Below are 7 crystals of space group P-43m with their transverse speed of sound, elastic constant C12 and formation energy. The values were calculated with PET-OMat-S, using UPET 0.3.1.

\begin{tabular}{lrrr}
\hline
crystal & transverse speed of sound (km/s) & C12 (GPa) & formation energy (eV/atom) \\
\hline
TiSi3Ge4 & 2.53 & 51 & 0.2344 \\
Si3P4 & 4.65 & 46 & -0.1181 \\
Ga4Sb3As & 2.38 & 33 & -0.1711 \\
Zn4TeSe3 & 2.24 & 41 & -0.6358 \\
Ga3AlN4 & 4.57 & 128 & -0.7464 \\
Na3YMgSe4 & 1.47 & 31 & -1.1348 \\
Sr4GeBr4 & 1.11 & 19 & -1.5171 \\
\hline
\end{tabular}

TiSi3Ge4 has the highest formation energy in the table (0.2344 eV/atom). The lowest formation energy belongs to Sr4GeBr4 (-1.5171 eV/atom). As a tendency, a higher transverse speed of sound goes with a higher formation energy. An exception is Ga3AlN4: its transverse speed of sound is higher than that of Ga4Sb3As (4.57 km/s against 2.38 km/s), yet its formation energy is lower (-0.7464 eV/atom against -0.1711 eV/atom).